Density of states near the Fermi level and change in volume per atom of point defects in crystals that contain niobium

The table lists the density of states near the Fermi level and change in volume per atom of 15 point defects in crystals that contain niobium, calculated with r2SCAN+rVV10 in VASP 6.6.1.

```
crystal     crystal structure                      defect  DOS within 0.4 eV of the Fermi level (states/eV per atom)  change in volume (%)
NbMnBr6                 P-31m                     16.7% S                                                      0.066                  -1.3
TaNbN2                   Pmm2  Se-doped, cell of 24 atoms                                                      0.107                   5.2
Hf2TiNbN4              Pmn2_1                      25% Na                                                      0.243                  -0.2
Nb2W3C2N3               P-6m2   P-doped, cell of 40 atoms                                                      0.243                   2.0
TaNb3As2P2                 Cm                       25% S                                                      0.265                  -0.2
NbW2MoSi8                Cmmm                    12.5% Ga                                                      0.288                   1.7
NbWSe4                  P-3m1                    16.7% Bi                                                      0.313                   2.5
Nb2PC                P6_3/mmc  Ta-doped, cell of 32 atoms                                                      0.325                  -0.1
Ti3NbN4                  Cmmm                       25% C                                                      0.353                   1.5
NbW3Se8                  Pmm2                     6.25% P                                                      0.381                  -0.9
NbWSiC                   Pmm2                       25% N                                                      0.385                  -0.8
NbReSi                  P-62m                    16.7% Hf                                                      0.471                   0.8
TaNbC2                  P-6m2                       25% O                                                      0.494                  -0.7
TaNb3N4                  Fmm2                       25% B                                                      0.501                   3.9
NbCr2             cubic Laves  Ti-doped, cell of 24 atoms                                                      0.843                  -0.5
```

The change in volume per atom gives no useful indication of the density of states near the Fermi level here. The density of states near the Fermi level ranges from 0.066 states/eV per atom for NbMnBr6 with 16.7% S up to 0.843 states/eV per atom for Ti-doped NbCr2.